## Maximum atomic spin moments of crystals of three elements: calculated values

Calculations with WC in FLEUR provided the maximum atomic spin moments of the 10 crystals of three elements collected in the following table. The calculations rest on crystal structures obtained beforehand by relaxation with PBEsol. The mean atomic mass follows from the formula of each compound and is included for reference, not as a calculated result.

| crystal | structure | max. spin moment of an atom (μB) | mean atomic mass (u) |
|---|---|---|---|
| CoNiB | Fmmm | 0.00 | 43 |
| LiGd3Ag4 | Im-3m | 7.06 | 114 |
| MnGa2O4 | spinel | 4.11 | 37 |
| NbV3O8 | C2/m | 1.15 | 31 |
| CrFeAs2 | Pmc2_1 | 1.20 | 64 |
| LaCoO3 | Imma | 1.05 | 49 |
| Ni2CuO4 | spinel | 0.35 | 35 |
| GdLuO3 | P-3m1 | 6.88 | 76 |
| GdCo3Ni2 | Cmmm | 6.82 | 75 |
| NdClO | Cmme | 2.96 | 65 |

Of all the entries, LiGd3Ag4 shows the largest maximum atomic spin moment (7.06 μB), while CoNiB shows the smallest maximum atomic spin moment (0.00 μB). A higher mean atomic mass is, for the most part, accompanied by a larger maximum atomic spin moment.

One deviation concerns CoNiB and NbV3O8. The mean atomic mass is higher for CoNiB, at 43 u against 31 u, but the maximum atomic spin moment of CoNiB, 0.00 μB, is smaller than that of NbV3O8, 1.15 μB. A further exception is found for CrFeAs2 and MnGa2O4: CrFeAs2 has the higher mean atomic mass of the two (64 u against 37 u), yet its maximum atomic spin moment of 1.20 μB is smaller than that of MnGa2O4 (4.11 μB). A comparison of averages gives a mean maximum atomic spin moment of 6.92 μB for the 3 crystals that contain gadolinium, against 1.55 μB for all other entries.